Each row holds one of 10 sodium vacancies, together with its maximum shift of a host atom, outward shift of the neighbours and defect formation energy. The values come from SevenNet-l3i5 calculations run in SevenNet.

| crystal | crystal structure | defect | max. shift of a host atom (Å) | mean outward shift of neighbours (Å) | defect formation energy (eV) |
|---|---|---|---|---|---|
| Na2S | antifluorite | Na vacancy, cell of 47 atoms | 0.232 | 0.15 | 0.11 |
| Na2Sb4O11 | R-3c | Na vacancy, cell of 33 atoms | 0.088 | 0.07 | 4.53 |
| Th3Na | Cu3Au type | Na vacancy, cell of 31 atoms | 0.149 | −0.15 | −0.18 |
| NaYS2 | R-3m | Na vacancy, cell of 27 atoms | 0.054 | 0.05 | 2.50 |
| K2NaCl3 | P-3m1 | Na vacancy, −1.2% biaxial strain in the (0001) plane, cell of 23 atoms | 0.187 | 0.18 | 3.81 |
| BaNaCeAsO6 | F-43m | Na vacancy, cell of 39 atoms | 0.077 | 0.07 | 3.16 |
| Na6BrCl5 | C2/m | Na vacancy (next to 1 Br and 5 Cl), cell of 35 atoms | 0.173 | 0.13 | 3.64 |
| Na7Al3O8 | P-1 | Na vacancy (site 4 of 7), cell of 35 atoms | 0.299 | 0.19 | 2.91 |
| NaBr | rock salt | Na vacancy, cell of 31 atoms | 0.111 | 0.11 | 3.12 |
| NaMgBO3 | C2/c | Na vacancy, cell of 35 atoms | 0.109 | 0.06 | 3.46 |

Of all entries, the Na vacancy in Na7Al3O8 has the largest outward shift of the neighbours (0.19 Å) and the Na vacancy in Th3Na the smallest (−0.15 Å). As a tendency, outward shift of the neighbours and maximum shift of a host atom rise together. Entries with a larger outward shift of the neighbours generally show a larger maximum shift of a host atom. Not every pair follows this. The Na vacancy in BaNaCeAsO6 has a larger outward shift of the neighbours than the Na vacancy in Th3Na, 0.07 Å against −0.15 Å, yet its maximum shift of a host atom is smaller: 0.077 Å against 0.149 Å.

The defects are neutral, and their energies are for atoms exchanged with the pure elements.